Calculations with PET-OMAD-S in UPET were carried out for 21 crystals that contain bismuth. The resulting density and volume per atom are summarized in the table. The mean atomic mass is not a result of the calculations but follows directly from the chemical formula.

```
crystal             density (g/cm³)  mean atomic mass (u)  volume per atom (Å³)
TaNbBi2 (Pc)                  12.81                 173.0                 22.41
GaRu2Bi (P2_1)                12.21                 120.2                 16.35
In5Au6Bi (R32)                12.10                 163.7                 22.48
Pd2BiSb (P-6m2)               10.69                 135.9                 21.12
MgPbBi2 (P4/mmm)               9.55                 162.4                 28.23
BiSb (R3m)                     8.51                 165.4                 32.25
LiBi (P4/mmm)                  7.76                 108.0                 23.09
Zn2SiSnBi4 (I-4)               7.22                 139.2                 31.99
Ba2NbBiO6 (P4/mmm)             7.17                  67.3                 15.58
In2BiAs (I-42d)                6.53                 128.4                 32.66
BBiAsP (R3m)                   6.36                  81.4                 21.25
Ba5Bi3 (P6_3/mcm)              6.29                 164.2                 43.36
AlGaBiAs (R3m)                 5.81                  95.2                 27.22
LiIn2BiSeS (Imm2)              5.48                  92.8                 28.13
Li3BiTe4 (I-42m)               4.86                  92.5                 31.59
Li2BiSbS4 (Pmma)               4.86                  59.1                 20.20
Al4BiSb2As (I-42m)             4.70                  79.4                 28.06
Al4BiAs3 (P-4m2)               4.52                  67.7                 24.88
InBiH6 (Fm-3m)                 4.28                  41.2                 15.99
K2TlBiCl6 (Fm-3m)              3.28                  70.4                 35.64
Mg14SiBi (Amm2)                2.69                  36.1                 22.25
```

- In most cases, the density is higher where the mean atomic mass is higher.
- One deviation is seen for Ba5Bi3 compared with GaRu2Bi: the mean atomic mass is higher for Ba5Bi3 (164.2 u) than for GaRu2Bi (120.2 u), whereas the density of Ba5Bi3 (6.29 g/cm³) is lower than that of GaRu2Bi (12.21 g/cm³).
- That Ba5Bi3 is less dense than GaRu2Bi despite its heavier atoms follows from the volume per atom: 43.36 Å³ for Ba5Bi3, compared with 16.35 Å³ for GaRu2Bi.
- The tendency is also broken by LiIn2BiSeS and Ba2NbBiO6. The mean atomic mass of LiIn2BiSeS (92.8 u) is higher than that of Ba2NbBiO6 (67.3 u), but the density of LiIn2BiSeS (5.48 g/cm³) is lower than the 7.17 g/cm³ reported for Ba2NbBiO6.
- Despite heavier atoms, LiIn2BiSeS is the less dense of the two. The reason is the volume per atom, which is 28.13 Å³ for LiIn2BiSeS and only 15.58 Å³ for Ba2NbBiO6.
- Values of the density range from 2.69 g/cm³ for Mg14SiBi to 12.81 g/cm³ for TaNbBi2.